## Calculated minimum direct gaps of crystals that contain zirconium

The table below lists the minimum direct gaps I have calculated so far for 11 crystals that contain zirconium, using PBE0 in VASP 6.6.1. Before these calculations, the structures had been relaxed with PBEsol. I list the mean atomic mass for reference. It comes from the chemical formula, not from the calculations.

| crystal | structure | mean atomic mass (u) | minimum direct gap (eV) |
|---|---|---|---|
| SrZrPd2Bi2 | R3m | 134.9 | 1.1 |
| Zr2AuBiO6 | P4/mmm | 68.4 | 2.2 |
| ZrPtGe | half-Heusler | 119.6 | 3.2 |
| ZrTiPb2O6 | P4/mcc | 64.9 | 3.9 |
| BaMgZrHfO6 | Pmmm | 52.7 | 4.2 |
| Zr3Ge3N8 | R3 | 43.1 | 4.3 |
| BaZrO3 | cubic perovskite | 55.3 | 5.7 |
| SrZrAl2O6 | R32 | 32.9 | 5.9 |
| ZrHf2TiO8 | I-4 | 52.0 | 5.9 |
| Mg2ZrO4 | Imma | 29.1 | 6.4 |
| ZrHf3O8 | P-4m2 | 62.9 | 6.9 |

On the whole, a smaller minimum direct gap is mostly found in the crystals whose mean atomic mass is higher. The trend does not hold for ZrHf3O8 and Zr3Ge3N8. Although the mean atomic mass of ZrHf3O8 is higher (62.9 u compared with 43.1 u), its minimum direct gap of 6.9 eV is larger than the 4.3 eV of Zr3Ge3N8.

Among the crystals that contain oxygen, 8 in all, the minimum direct gap averages 5.1 eV, against 2.9 eV for the others. I find the largest minimum direct gap for ZrHf3O8, at 6.9 eV, and the smallest minimum direct gap for SrZrPd2Bi2, at 1.1 eV.